# Table of lattice parameter a and density for crystals with the fluorite structure

This table holds calculated lattice parameter a and density for 7 crystals with the fluorite structure, obtained with PBE in VASP. The mean atomic mass came from the formula, not from the calculations.

| crystal | a (Å) | mean atomic mass (u) | density (g/cm³) |
|---|---|---|---|
| KI2 | 8.31 | 97.63 | 3.40 |
| ScTe2 | 7.14 | 100.05 | 5.47 |
| PbS2 | 6.79 | 90.44 | 5.76 |
| TaAl2 | 6.26 | 78.30 | 6.35 |
| PbSe2 | 7.13 | 121.71 | 6.70 |
| PbO2 | 5.41 | 79.73 | 10.04 |
| AlPt2 | 5.82 | 139.05 | 14.05 |

A higher density tended to go with a smaller lattice parameter a. PbSe2 and PbS2 went against this. PbSe2 had the higher density, 6.70 g/cm³ against 5.76 g/cm³, but its lattice parameter a, 7.13 Å, was larger than the 6.79 Å of PbS2.